# Outward shift of the neighbours and maximum shift of a host atom of point defects in crystals that contain oxygen

I ran CHGNet 0.3.0 calculations in the chgnet package for 16 point defects in crystals that contain oxygen, and the table collects their outward shift of the neighbours and maximum shift of a host atom.

| crystal | crystal structure | defect | mean outward shift of neighbours (Å) | max. shift of a host atom (Å) |
|---|---|---|---|---|
| VInO4 | P2/c | V vacancy, cell of 23 atoms | 0.4 | 0.54 |
| MgMo2P2O10 | P1 | P vacancy (site 1 of 2), cell of 29 atoms | 0.3 | 0.58 |
| MgZnGe4O10 | Amm2 | Ge vacancy (site 2 of 2), cell of 47 atoms | 0.2 | 1.15 |
| HfVO4 | Cmmm | V vacancy, cell of 23 atoms | 0.2 | 0.36 |
| ScAl3O6 | R3 | Al vacancy (site 3 of 3), cell of 39 atoms | 0.2 | 0.38 |
| AlFeBi2O6 | R3 | Fe vacancy, cell of 39 atoms | 0.1 | 0.33 |
| BaSrMgWO6 | F-43m | Sr vacancy, cell of 39 atoms | 0.1 | 0.10 |
| CoPtO2 | R-3m | Pt vacancy, cell of 27 atoms | 0.1 | 0.08 |
| MgCdO2 | P3m1 | Cd vacancy, cell of 35 atoms | 0.1 | 0.23 |
| MnAl2O4 | spinel | Mn vacancy, cell of 27 atoms | 0.1 | 0.12 |
| ScFe2BiO6 | R3 | Sc-on-Fe antisite (3-fold site), cell of 40 atoms | 0.1 | 0.07 |
| FeAl2O4 | spinel | Fe vacancy, cell of 27 atoms | 0.1 | 0.11 |
| W3MoO12 | P4mm | W vacancy (site 3 of 3), cell of 31 atoms | 0.1 | 0.32 |
| Ba2ScSbO6 | P4/mmm | O vacancy (next to 2 Sb), cell of 39 atoms | 0.0 | 0.08 |
| ScFe2RuO6 | R3 | Fe-on-Sc antisite, cell of 40 atoms | 0.0 | 0.08 |
| AlFe2BiO6 | R3 | Al-on-Fe antisite (site 1 of 2), cell of 40 atoms | -0.1 | 0.17 |

Where the outward shift of the neighbours is larger, the maximum shift of a host atom is usually larger too. The Sc-on-Fe antisite in ScFe2BiO6 does not fit the trend. Compared with the Al-on-Fe antisite in AlFe2BiO6, its outward shift of the neighbours is larger (0.1 Å against -0.1 Å), while its maximum shift of a host atom is smaller (0.07 Å against 0.17 Å).